**Calculated formation energy and mean nearest-neighbour distance of crystals that contain carbon**

The table lists the calculated formation energy and mean nearest-neighbour distance of 13 crystals that contain carbon, obtained with PBEsol in Quantum ESPRESSO.

```
crystal	structure	formation energy (eV/atom)	mean nearest-neighbour distance (Å)
SiCO4	F-43m	-1.754	1.4058
ZrTi5C2N2	C2	-1.171	2.0945
Hf2Ti3C2N3	Cm	-1.562	2.1558
TiW3C2N2	P3m1	-0.617	2.1560
Ta2AlC3	Cmcm	-0.361	2.1606
TiTa2C3	P-3m1	-0.800	2.1917
Hf2TiCN2	P-3m1	-1.631	2.2120
GeSn5C4	R3m	0.765	2.2327
Hf5CN4	R-3m	-1.788	2.2510
Ti4AlCdC2	P-6m2	-0.689	2.3049
Al2Mo4CO	P-3m1	-0.314	2.3141
LaYCF	R3m	-1.554	2.4924
La2CF	R-3m	-1.489	2.6342
```

For these crystals, mean nearest-neighbour distance and formation energy are not clearly related. GeSn5C4 has the highest formation energy in the table (0.765 eV/atom), and Hf5CN4 has the lowest formation energy (-1.788 eV/atom).